# Computed band gaps of selected crystals that contain tin

For 16 crystals that contain tin, the band gaps were calculated with GPAW 26.7.0 at the PBE+D3(BJ) level and are given in the table. All structures used here had previously been relaxed with PBE. Values of the mean atomic mass follow from the composition and were not obtained from the calculations.

| crystal | mean atomic mass (u) | band gap (eV) |
|---|---|---|
| SnSiO4 (P-3m1) | 35.13 | 1.68 |
| SnSiO4 (P-42_1m) | 35.13 | 1.77 |
| SnPbO3 (R32) | 74.78 | 1.43 |
| Si2Ge3SnN8 (Pm) | 36.06 | 2.03 |
| Si2SnO6 (C222) | 30.10 | 3.19 |
| Sn3As4 (P6_3/m) | 93.69 | 0.00 |
| Si2GeSnO8 (Pm) | 31.29 | 1.79 |
| Sn2SeS3 (Ima2) | 68.76 | 0.82 |
| CdSnP2 (I-42d) | 73.27 | 0.27 |
| CdCu2SnS4 (I-42m) | 60.81 | 0.00 |
| K2SnCl6 (Fm-3m) | 45.51 | 2.45 |
| CuAg2Sn (Pmm2) | 99.50 | 0.00 |
| Cs2SnI3Br3 (Fmm2) | 111.66 | 0.58 |
| Au5Sn (R32) | 183.93 | 0.00 |
| SnO2 (Fd-3m) | 50.24 | 1.13 |
| Cu9Ag3Sn4 (Pm) | 85.65 | 0.00 |

Of the crystals in the table, 5 contain silicon. Their mean band gap is 2.09 eV, while that of the others is 0.61 eV. A larger band gap usually goes together with a lower mean atomic mass in this table. This does not hold for Cs2SnI3Br3 and CdCu2SnS4: Cs2SnI3Br3 has the larger band gap of the two, 0.58 eV compared with 0.00 eV, while its mean atomic mass of 111.66 u is higher than the 60.81 u of CdCu2SnS4. K2SnCl6 and SnSiO4 (P-3m1) also deviate from the trend: K2SnCl6 has the larger band gap (2.45 eV against 1.68 eV), but its mean atomic mass is higher (45.51 u against 35.13 u).